For 7 films that contain silicon, the mean nearest-neighbour distance and surface energy were calculated with PET-OMAD-S using UPET. The results are collected in the following table.

| crystal | crystal structure | film | mean nearest-neighbour distance (Å) | surface energy (J/m²) |
|---|---|---|---|---|
| ZrTiSi2(100) | Pmn2_1 | 7.5 Å | 2.50 | 2.041 |
| ZrSi2(110) | Fddd | 4.4 Å | 2.47 | 1.912 |
| NiSi(001) | Pmmn | 9.4 Å | 2.34 | 1.925 |
| PtSi(100) | Pnma | 8.4 Å | 2.39 | 1.658 |
| TiTaSi4(001) | P2/c | 4.1 Å | 2.43 | 2.491 |
| Ta2Si(101) | I4/mcm | 7.8 Å | 2.57 | 2.740 |
| SiC4(10-11) | R-3m | 7.1 Å | 1.55 | 1.893 |

In general, the surface energy is higher where the mean nearest-neighbour distance is larger, with some exceptions. One departure from the trend concerns ZrTiSi2(100) and TiTaSi4(001). With a mean nearest-neighbour distance of 2.50 Å, ZrTiSi2(100) lies above TiTaSi4(001) at 2.43 Å, but its surface energy, 2.041 J/m², is lower than that of TiTaSi4(001), 2.491 J/m². Of the crystals in the table, Ta2Si(101) has the highest surface energy at 2.740 J/m², and PtSi(100) the lowest at 1.658 J/m². Although the mean nearest-neighbour distance is almost identical for ZrSi2(110) (2.47 Å) and TiTaSi4(001) (2.43 Å), the surface energy is 1.912 J/m² for the former and 2.491 J/m² for the latter.